### Surface energy and mean nearest-neighbour distance of films with (11-20) faces that contain phosphorus

The table below gives the surface energy and mean nearest-neighbour distance of 6 films with (11-20) faces that contain phosphorus, calculated with SevenNet-l3i5+D3(BJ) in SevenNet 0.13.0.

```
crystal             crystal structure   film  surface energy (J/m²)  mean nearest-neighbour distance (Å)
GaAlP2(11-20)                     R3m  7.8 Å                   1.09                                 2.33
Ba2PCl(11-20)                    R-3m  4.6 Å                   0.55                                 3.04
Al2In3As3P2(11-20)                R3m  8.3 Å                   0.79                                 2.47
GaInAsP(11-20)                    R3m  6.2 Å                   0.82                                 2.42
GaP(11-20)                   wurtzite  7.6 Å                   0.91                                 2.33
In2AsP(11-20)                     R3m  8.6 Å                   0.70                                 2.57
```

Taken as a whole, the table suggests that a lower surface energy usually accompanies a larger mean nearest-neighbour distance.